### Calculated mean nearest-neighbour distance, maximum zone-centre phonon frequency without LO shift and formation energy for crystals of three elements

I calculated the mean nearest-neighbour distance, maximum zone-centre phonon frequency without LO shift and formation energy of 15 crystals of three elements with PET-OMat-S, using UPET 0.3.1, and the values are collected in the table below.

```
crystal	structure	mean nearest-neighbour distance (Å)	max. phonon at Γ, no LO shift (cm⁻¹)	formation energy (eV/atom)
Ga4InN5	R-3m	2.17	590.24	0.06
MgCuN	half-Heusler	2.23	338.29	-0.02
ZrTa3C4	Pmmm	2.25	654.56	-0.73
TiIrSi2	Pmc2_1	2.41	467.56	-0.51
Cr3In2Fe3	P-6m2	2.47	257.68	0.30
Mn2RuGe	Ama2	2.48	282.11	-0.14
TiAl3Co4	Im-3m	2.50	364.08	-0.58
NdIrGe3	I4mm	2.59	254.25	-0.65
Cu12Sn3Sb	Pmm2	2.62	211.16	0.02
TiAlW	P-6m2	2.65	280.77	-0.04
Nb2Pd3Te8	Pbam	2.66	234.25	-0.44
TiRuSn	P6_3/mmc	2.69	275.80	-0.32
Ti2PtRh	P4/mmm	2.73	287.41	-0.78
Mn2TeSe	P-6m2	2.74	161.02	-0.22
Mg2AgGe	F-43m	2.94	232.77	0.01
```

Where the mean nearest-neighbour distance is larger, the maximum zone-centre phonon frequency without LO shift is mostly lower. Ti2PtRh and NdIrGe3 don't fit the trend. Although Ti2PtRh has the larger mean nearest-neighbour distance (2.73 Å versus 2.59 Å), its maximum zone-centre phonon frequency without LO shift is higher: 287.41 cm⁻¹ against 254.25 cm⁻¹. TiRuSn is another exception: its mean nearest-neighbour distance is larger than that of Cu12Sn3Sb (2.69 Å against 2.62 Å), yet its maximum zone-centre phonon frequency without LO shift is higher (275.80 cm⁻¹ against 211.16 cm⁻¹).